Results for crystals that contain silicon: estimated Vickers hardness and transverse speed of sound

This table holds calculated values of the estimated Vickers hardness and transverse speed of sound for 10 crystals that contain silicon, obtained with PET-OMAD-S in UPET.

\begin{tabular}{lrr}
\hline
crystal & estimated Vickers hardness (GPa) & transverse speed of sound (km/s) \\
\hline
SiGeSn2 (P2/c) & 2.86 & 1.9 \\
Si3Ge4Sn2C (Imm2) & 4.02 & 2.3 \\
Si5GeSn2 (Cmm2) & 5.13 & 2.9 \\
Si4GeSn (C222\_1) & 6.07 & 3.3 \\
SiGe5 (I-4m2) & 6.33 & 2.9 \\
Si8Ge3Sn (C2) & 6.59 & 3.5 \\
Si9Ge (R3m) & 7.47 & 4.3 \\
SiGe4SnC6 (Cm) & 19.42 & 4.7 \\
Si4SnC5 (Cm) & 21.75 & 5.8 \\
GeSiC2 (P-4m2) & 23.74 & 5.8 \\
\hline
\end{tabular}

The estimated Vickers hardness and the transverse speed of sound largely go together: a higher estimated Vickers hardness usually comes with a higher transverse speed of sound. SiGe5 and Si4GeSn go against this tendency: SiGe5 has the higher estimated Vickers hardness (6.33 GPa against 6.07 GPa), yet its transverse speed of sound is lower (2.9 km/s against 3.3 km/s). Splitting the table, we find a mean transverse speed of sound of 4.7 km/s for the 4 crystals that contain carbon and of 3.1 km/s for the rest.